## Crystals that contain hafnium: computed density, volume per atom and effective hole mass

For 10 crystals that contain hafnium, density, volume per atom and effective hole mass were calculated with PBE in GPAW. The table sums up what came out. The average atomic mass needs no calculation of this kind, since the formula fixes it.

| crystal | structure | mean atomic mass (u) | density (g/cm³) | volume per atom (Å³) | hole mass (mₑ) |
|---|---|---|---|---|---|
| ZrHfTiGeO8 | I-4 | 43 | 6.64 | 10.80 | 2.2 |
| HfZn2SiO6 | R3 | 43 | 6.98 | 10.31 | 3.0 |
| Zr3HfO8 | C2/m | 48 | 6.20 | 12.95 | 2.0 |
| Hf2SiGeO8 | P-1 | 49 | 7.51 | 10.79 | 2.1 |
| HfAl2PbO6 | R32 | 54 | 8.25 | 10.78 | 1.3 |
| ZrHfN2F2 | P-4m2 | 56 | 8.01 | 11.59 | 1.6 |
| Ba2HfTiO6 | P4/mmm | 60 | 7.07 | 14.01 | 1.3 |
| Hf3Ge3N8 | C2 | 62 | 8.00 | 12.83 | 0.9 |
| Sr2HfPbO6 | Fm-3m | 66 | 7.32 | 14.91 | 1.3 |
| KHfAsCl2 | P-6m2 | 73 | 3.93 | 30.69 | 1.7 |

Sorting by volume per atom mostly sorts by mean atomic mass as well: crystals with a larger volume per atom generally show a higher mean atomic mass. ZrHfTiGeO8 and HfAl2PbO6 are a case where it does not hold. ZrHfTiGeO8 has 10.80 Å³ for volume per atom and HfAl2PbO6 has 10.78 Å³, yet the mean atomic mass of ZrHfTiGeO8 is lower, at 43 u against 54 u. Although Zr3HfO8 and Hf3Ge3N8 nearly match in volume per atom, at 12.95 Å³ and 12.83 Å³, they are well apart in mean atomic mass, at 48 u and 62 u.